Calculations with PBE in Quantum ESPRESSO supply the minimum direct gaps of 7 crystals of four elements, and the table collects the results. The structures used here were not relaxed with the same method but had been relaxed beforehand with PBEsol. Mean atomic mass is included for comparison, but it comes from the formula and not from the calculations.

```
crystal     structure  minimum direct gap (eV)  mean atomic mass (u)
CsAlSiO4       Pna2_1                    4.766                  36.0
Cs2LiBiCl6      Fm-3m                    3.987                  69.4
BaZr2PbO6        Pmm2                    3.517                  62.3
Ba2TiSnO6       Fm-3m                    3.053                  53.7
ScAl2BiO6       I-42m                    2.739                  40.4
Y2Sc2InN5        R-3m                    1.222                  45.3
Cs4GaPCl12       R-3m                    0.724                  58.8
```

- Comparing the minimum direct gap with the mean atomic mass across the table, we find no consistent pattern connecting them.
- Grouping the table in two, the 4 crystals that contain oxygen reach a mean minimum direct gap of 3.519 eV, and the other crystals one of 1.978 eV.
- The minimum direct gap ranges from 0.724 eV for Cs4GaPCl12 up to 4.766 eV for CsAlSiO4, so these two crystals mark the smallest and the largest minimum direct gap in the table.